### Calculated band gaps for crystals of three elements

In this experiment 15 crystals of three elements were calculated with optB88-vdW in SIESTA 5.4.2, and their band gaps are set out below. No relaxation was performed at this stage. The structures had already been relaxed with PBEsol. Mean atomic masses were obtained from the formulae rather than computed.

```
crystal   structure  mean atomic mass (u)  band gap (eV)
Zr3HfO8          P2                    48           4.35
ZrHfO4         P2_1                    56           3.69
Si2GeN4      P2_1/m                    26           3.62
Hf3TiO8        Immm                    59           2.58
Ga2InP3        Imm2                    58           1.37
CrAgO2         C2/m                    48           0.82
GeSnO4      P-42_1m                    43           0.76
K2CoI4       P2_1/m                    92           0.58
Zr3Nb3C4       P3m1                    60           0.00
Ta4Te5Se         Pm                   144           0.00
NaLaPt10     P6/mmm                   176           0.00
CoPtSi2      Pmc2_1                    78           0.00
MnNiPd2        Pmm2                    82           0.00
LaYSi        I4/mmm                    85           0.00
VRu2N3          P-6                    49           0.00
```

On the whole, the band gap is smaller where the mean atomic mass is higher. An exception is ZrHfO4: its mean atomic mass is higher than that of GeSnO4 (56 u against 43 u), yet its band gap is larger (3.69 eV against 0.76 eV).

For the 3 crystals that contain hafnium, the mean band gap comes to 3.54 eV. The remaining crystals average 0.60 eV. With nearly equal mean atomic mass, 59 u for Hf3TiO8 and 60 u for Zr3Nb3C4, the two crystals differ clearly in band gap: 2.58 eV against 0.00 eV.